### Data set: point defects in crystals that contain oxygen and their gap between filled and empty levels and maximum atomic spin moment

The table lists 13 point defects in crystals that contain oxygen together with their gap between filled and empty levels and maximum atomic spin moment. All values were calculated with PBE0 in VASP. The geometries used here come from an earlier relaxation with PBEsol.

| crystal | crystal structure | defect | gap between filled and empty levels (eV) | max. spin moment of an atom (μB) |
|---|---|---|---|---|
| SrCaAu4O8 | I-4 | 6.25% Cl | 0.00 | 0.32 |
| Li2O | antifluorite | Li vacancy, cell of 47 atoms | 0.00 | 0.10 |
| CeO2 | fluorite | P-doped, cell of 24 atoms | 0.00 | 0.29 |
| Mg2SiO4 | spinel | Ga-doped, cell of 28 atoms | 0.00 | 0.20 |
| TiSiO4 | F-43m | Ti interstitial, cell of 25 atoms | 1.10 | 1.70 |
| GaCuO2 | P6_3/mmc | Cu-on-Ga antisite, cell of 32 atoms | 1.25 | 0.94 |
| BaSrZrTiO6 | F-43m | 16.7% N | 1.31 | 0.55 |
| Al2O3 | R-3 | 25% Ge | 1.33 | 0.37 |
| SnC3O8 | C2 | Al-doped, cell of 24 atoms | 1.36 | 0.31 |
| ScGaCu2O4 | P-3m1 | Cu-on-Sc antisite, cell of 32 atoms | 1.39 | 0.91 |
| Hf2GeO6 | C222 | Al-doped, cell of 36 atoms | 1.40 | 0.20 |
| ScIn2Cu3O6 | C2/m | H interstitial, cell of 37 atoms | 2.34 | 0.23 |
| TiO2 | P4_2/mnm | N-doped, cell of 24 atoms | 2.91 | 0.56 |

The largest maximum atomic spin moment in the table belongs to the Ti interstitial in TiSiO4, at 1.70 μB. The smallest belongs to the Li vacancy in Li2O, at 0.10 μB. Does the maximum atomic spin moment follow the gap between filled and empty levels? For these crystals, no clear pattern emerges. The gap between filled and empty levels hardly separates the Cu-on-Sc antisite in ScGaCu2O4 from Al-doped Hf2GeO6: 1.39 eV against 1.40 eV. The maximum atomic spin moment separates them clearly: 0.91 μB against 0.20 μB. We now average the maximum atomic spin moment over two groups. For the 3 crystals that contain titanium, the mean is 0.94 μB. For all others it is 0.39 μB.